In this example, GPAW 26.7.0 and PBE were used to calculate the density, mean nearest-neighbour distance and minimum direct gap for 11 crystals of space group P-3m1, and the results are collected in the table below. The mean atomic mass in the table is not a calculated result. It follows directly from the chemical formula. A general point about PBE: its volumes tend to be slightly too large, and its densities slightly too low.

```
crystal   mean atomic mass (u)  density (g/cm³)  mean nearest-neighbour distance (Å)  minimum direct gap (eV)
Sn2PbTe3                 137.9            6.831                                3.212                    0.269
KAuBr2                    99.0            5.393                                3.045                    1.045
BaCd2P2                   84.8            5.404                                2.800                    0.696
SrZn2As2                  73.6            5.330                                2.682                    0.265
Ba2SrO3                   68.4            5.548                                2.718                    2.466
La2O3                     65.2            6.488                                2.446                    3.976
GaIn2N3                   56.9            7.954                                2.260                    0.389
AlIn2N3                   49.8            7.223                                2.220                    0.992
SrMg2P2                   39.6            2.810                                2.715                    2.179
LiGaS2                    35.2            3.472                                2.528                    2.033
Sc2AlN3                   26.5            4.203                                2.171                    1.873
```

Looking down the column, Sn2PbTe3 has the largest mean nearest-neighbour distance in the table (3.212 Å), while Sc2AlN3 has the smallest (2.171 Å). Next, compare mean atomic mass and mean nearest-neighbour distance. In this table, a higher mean atomic mass usually goes along with a larger mean nearest-neighbour distance. Not every pair follows it. Compare La2O3 and SrMg2P2: the mean atomic mass of La2O3 is 65.2 u, that of SrMg2P2 is 39.6 u, but for the mean nearest-neighbour distance we find 2.446 Å for La2O3 and 2.715 Å for SrMg2P2, so the mean nearest-neighbour distance of La2O3 is smaller.